# A comparison of density of states near the Fermi level, degree of spin polarisation near the Fermi level and maximum atomic spin moment across crystals that contain iron

For this report I calculated the density of states near the Fermi level, degree of spin polarisation near the Fermi level and maximum atomic spin moment of 7 crystals that contain iron, using HSE06 in the unnamed plane-wave code, and the results are gathered in the table below. The mean atomic mass in the table is not a calculated result, as it follows directly from the chemical formula.

\begin{tabular}{lrrrr}
\hline
crystal & DOS within 0.2 eV of the Fermi level (states/eV per atom) & degree of spin polarisation (\%) & mean atomic mass (u) & max. spin moment of an atom (μB) \\
\hline
Fe2Ir7 (P-31m) & 0.487 & 2 & 162 & 3.64 \\
MnFe7 (Fm-3m) & 0.490 & 49 & 56 & 3.97 \\
GaFeCo2 (Heusler) & 0.720 & 65 & 61 & 3.22 \\
Fe7Ni (Fm-3m) & 0.589 & 59 & 56 & 3.22 \\
Fe2NiSn (F-43m) & 0.206 & 15 & 72 & 3.28 \\
Fe7Ru (Fm-3m) & 0.544 & 71 & 61 & 3.29 \\
Fe3As (Cu3Au type) & 0.246 & 10 & 61 & 3.12 \\
\hline
\end{tabular}

Fe7Ru comes out with the highest degree of spin polarisation near the Fermi level in the table, 71 %, whilst Fe2Ir7 has the lowest degree of spin polarisation near the Fermi level, 2 %. On the whole, crystals with a higher density of states near the Fermi level also have a higher degree of spin polarisation near the Fermi level, although the pattern is not perfect. Fe2Ir7 goes against this. Its density of states near the Fermi level is higher than that of Fe2NiSn (0.487 states/eV per atom against 0.206 states/eV per atom), yet its degree of spin polarisation near the Fermi level is lower (2 % against 15 %). Fe2Ir7 and MnFe7 have almost the same density of states near the Fermi level (0.487 states/eV per atom and 0.490 states/eV per atom), but their degree of spin polarisation near the Fermi level differs clearly, at 2 % and 49 %.